Results for point defects in crystals that contain indium: change in volume per atom and distance to the site's neighbours

The following table holds calculated values of the change in volume per atom and distance to the site's neighbours for 14 point defects in crystals that contain indium. The calculations were done with PBEsol in the unnamed code.

| crystal | crystal structure | defect | change in volume (%) | mean distance to neighbours (Å) |
|---|---|---|---|---|
| CuInS2 | I-42d | 10% Ti | 2.05 | 2.3714 |
| GaIn3As2N2 | P-4m2 | 12.5% Sn | 1.81 | 2.5840 |
| In2GeTe | I-42d | Sn-doped, cell of 32 atoms | 1.36 | 2.7554 |
| AlGa3In2N6 | P3m1 | Pb-doped, cell of 48 atoms | 0.95 | 2.1885 |
| In2O3 | R-3c | 25% Au | 0.90 | 2.2144 |
| Ga3In4AsP6 | Cm | Ge-doped, cell of 28 atoms | 0.85 | 2.5131 |
| InTe | I4/mcm | Br-doped, +1% biaxial strain in the (001) plane, cell of 32 atoms | 0.37 | 2.7951 |
| AlGaIn3Sb5 | R3m | Hf-doped, cell of 40 atoms | 0.17 | 2.7722 |
| InAs | I-4m2 | Si-doped, −3% biaxial strain in the (001) plane, cell of 32 atoms | -0.23 | 2.5414 |
| In2Au | antifluorite | 3.12% Ag | -0.32 | 2.8927 |
| AlIn6As7 | Cm | Cd-doped, cell of 28 atoms | -0.50 | 2.6074 |
| InSb | Cmcm | Mg-doped, cell of 24 atoms | -1.12 | 3.1605 |
| InP | zinc blende | Au-doped, cell of 32 atoms | -1.17 | 2.4058 |
| AlIn3B2Sb6 | C222 | Si-doped, cell of 24 atoms | -2.58 | 2.0753 |

When the crystals are compared by distance to the site's neighbours and by change in volume per atom, no clear connection between the two is found. For CuInS2 with 10% Ti and Au-doped InP, the distance to the site's neighbours is nearly the same, 2.3714 Å against 2.4058 Å. Their changes in volume per atom, however, are clearly different, 2.05 % against -1.17 %. The 3 crystals that contain antimony have a mean change in volume per atom of -1.18 %, and the others one of 0.55 %.